# Results table: volume per atom and width of the top valence band of crystals that contain indium

For 9 crystals that contain indium, the volume per atom and width of the top valence band were calculated in the unnamed code at the PBEsol level and are listed below.

| crystal | structure | volume per atom (Å³) | top valence band width (eV) |
|---|---|---|---|
| InP | zinc blende | 25.39 | 2.92 |
| In2HgTe4 | I-4 | 34.41 | 1.12 |
| Rb2InAgCl6 | Fm-3m | 27.39 | 0.63 |
| Zn3InGaO6 | R3m | 11.75 | 0.62 |
| Cs2NaInH6 | Fm-3m | 16.62 | 0.57 |
| In2S3 | corundum | 21.96 | 0.46 |
| InHO2 | Pmn2_1 | 9.94 | 0.41 |
| In2Ge2O7 | C2/m | 13.01 | 0.25 |
| In2O3 | corundum | 12.75 | 0.22 |

The largest width of the top valence band in the table belongs to InP (2.92 eV), the smallest to In2O3 (0.22 eV). Width of the top valence band and volume per atom tend to rise together here, with some exceptions.

Compare Zn3InGaO6 with In2S3. The width of the top valence band of Zn3InGaO6 is larger (0.62 eV against 0.46 eV), yet its volume per atom (11.75 Å³) is smaller than that of In2S3 (21.96 Å³). For the 4 entries that contain oxygen, the mean width of the top valence band comes to 0.38 eV. For the rest it is 1.14 eV.